## Crystals that contain titanium: calculated volume per atom and density

The table below lists the volume per atom and density of 14 crystals that contain titanium, calculated with r2SCAN in VASP. The mean atomic mass in the table is not a calculated result but follows directly from the chemical formula.

| crystal | structure | volume per atom (Å³) | mean atomic mass (u) | density (g/cm³) |
|---|---|---|---|---|
| BaTiSe3 | P4mm | 26.16 | 84.42 | 5.359 |
| TiCd | P4/nmm | 18.82 | 80.14 | 7.071 |
| Ti2Ta | Cmcm | 17.62 | 92.23 | 8.690 |
| TiSi | I-4m2 | 15.91 | 37.98 | 3.962 |
| HfTiRu4Si4 | P4/mmm | 15.17 | 74.30 | 8.133 |
| Ti2WMoSi4 | Pmm2 | 14.63 | 60.98 | 6.921 |
| TiCoAs | half-Heusler | 14.39 | 60.57 | 6.992 |
| BaTi2SnO6 | Amm2 | 12.90 | 44.78 | 5.765 |
| TiClF3 | cubic perovskite | 12.50 | 28.06 | 3.728 |
| TiAlBi2O6 | Fm-3m | 11.41 | 58.88 | 8.572 |
| Hf2Ti2NbC5 | R3m | 11.34 | 60.57 | 8.871 |
| TiO | C2/m | 10.75 | 31.93 | 4.933 |
| HfTi2CN2 | P3m1 | 10.48 | 52.37 | 8.297 |
| TiV2RuO6 | R3 | 10.25 | 34.68 | 5.619 |

Crystals with a higher mean atomic mass tend to have a larger volume per atom as well. The comparison of Hf2Ti2NbC5 with TiSi departs from the trend: the mean atomic mass is 60.57 u for Hf2Ti2NbC5 and 37.98 u for TiSi, but the volume per atom is 11.34 Å³ and 15.91 Å³, so Hf2Ti2NbC5 has the smaller value.

Calculations of this kind do not show whether all of these crystals can be made, and some of them exist only on paper.